## Fermi velocity and density of states at the Fermi level of crystals that contain silicon

Calculations with r2SCAN in the unnamed plane-wave code give the Fermi velocity and density of states at the Fermi level of the 9 crystals that contain silicon listed in the table below. Before these calculations were made, the structures were relaxed with PBEsol, a different method. Unlike the other columns, the mean atomic mass is not calculated but follows from the formula alone.

<table>
<tr><th>crystal</th><th>structure</th><th>mean atomic mass (u)</th><th>mean Fermi velocity (×10⁵ m/s)</th><th>DOS at the Fermi level (states/eV per atom)</th></tr>
<tr><td>WSiC2</td><td>P3m1</td><td>59</td><td>4.8</td><td>0.25</td></tr>
<tr><td>CaZrSi2</td><td>Amm2</td><td>47</td><td>4.5</td><td>0.42</td></tr>
<tr><td>SrZrSi2</td><td>Amm2</td><td>59</td><td>4.3</td><td>0.47</td></tr>
<tr><td>HfTaSi2</td><td>R-3m</td><td>104</td><td>5.5</td><td>0.54</td></tr>
<tr><td>TaNbSi2</td><td>R-3m</td><td>83</td><td>6.0</td><td>0.55</td></tr>
<tr><td>ZrTaSi2</td><td>R-3m</td><td>82</td><td>5.2</td><td>0.55</td></tr>
<tr><td>BaZrSi2</td><td>Amm2</td><td>71</td><td>3.4</td><td>0.59</td></tr>
<tr><td>TiTaSi2</td><td>R-3m</td><td>71</td><td>4.8</td><td>0.60</td></tr>
<tr><td>TaVSi2</td><td>R-3m</td><td>72</td><td>4.7</td><td>0.71</td></tr>
</table>

The Fermi velocity tends to follow the mean atomic mass. Crystals whose mean atomic mass is higher mostly show a higher Fermi velocity, though not in every case. The tendency does not hold for BaZrSi2 and WSiC2. Here the crystal with the higher mean atomic mass, BaZrSi2 (71 u against 59 u), has the lower Fermi velocity: 3.4 ×10⁵ m/s against 4.8 ×10⁵ m/s. If we separate the 5 crystals that contain tantalum from the rest, the mean Fermi velocity is 5.2 ×10⁵ m/s in the first group and 4.2 ×10⁵ m/s in the second. Along the series TiTaSi2 4.8 ×10⁵ m/s, ZrTaSi2 5.2 ×10⁵ m/s, HfTaSi2 5.5 ×10⁵ m/s, in which a single element moves down its group, the Fermi velocity goes up with every step. The highest Fermi velocity in the table belongs to TaNbSi2 (6.0 ×10⁵ m/s), the lowest to BaZrSi2 (3.4 ×10⁵ m/s).